# Density and lattice parameter a across a set of crystals with the wurtzite structure

For this exercise we calculated the density and lattice parameter a of 12 crystals with the wurtzite structure with PET-OMAD-S+D3(BJ), using UPET, and collected the results in the table. Mind that the mean atomic mass was not calculated in the same sense as the other columns: it is fixed by the chemical formula.

```
crystal  density (g/cm³)  mean atomic mass (u)  a (Å)
BeS                2.471                 20.54   3.38
LiCl               1.837                 21.20   3.82
AlP                2.410                 28.98   3.83
GeC                6.017                 42.32   3.20
LiBr               3.111                 43.42   4.06
MgSe               3.390                 51.64   4.17
GaAs               5.464                 72.32   3.95
AlSb               4.386                 74.37   4.29
GaSb               5.792                 95.74   4.25
ZnTe               5.941                 96.49   4.23
AgI                6.042                117.39   4.49
HgSe               8.328                139.78   4.28
```

The lattice parameter a is largest for AgI, at 4.49 Å, and smallest for GeC, at 3.20 Å. Crystals with a larger lattice parameter a mostly have a higher mean atomic mass as well, although this is a tendency rather than a strict rule. Compare LiCl with GeC. Although LiCl has the larger lattice parameter a of the two (3.82 Å against 3.20 Å), its mean atomic mass of 21.20 u is lower than the 42.32 u of GeC. Although AlSb and HgSe agree closely in lattice parameter a (4.29 Å and 4.28 Å), the mean atomic mass of AlSb is 74.37 u and that of HgSe is 139.78 u.